The table lists density, lattice parameter c and elastic constant C44 for 6 crystals of space group I4/mmm that contain oxygen. All values were calculated with LDA in CP2K.

```
crystal  density (g/cm³)   c (Å)  C44 (GPa)
Ca4P2O               2.7  14.808       42.5
Ca4As2O              3.6  15.125       41.6
Ca4Sb2O              4.1  15.928       31.6
Sc2SeO2              4.8  11.101       11.2
Ca4Bi2O              5.7  16.136       28.3
Bi2SeO2              9.7  12.123       18.3
```

Elastic constant C44 and density tend to move in opposite directions. Where the elastic constant C44 is higher, the density is mostly lower. An example that breaks the trend is Ca4Bi2O, whose elastic constant C44 of 28.3 GPa is higher than the 11.2 GPa of Sc2SeO2, but whose density of 5.7 g/cm³ is higher than the 4.8 g/cm³ of Sc2SeO2. For Ca4P2O 42.5 GPa, Ca4As2O 41.6 GPa, Ca4Sb2O 31.6 GPa, Ca4Bi2O 28.3 GPa, only one element differs, going down its group. Each step lowers the elastic constant C44.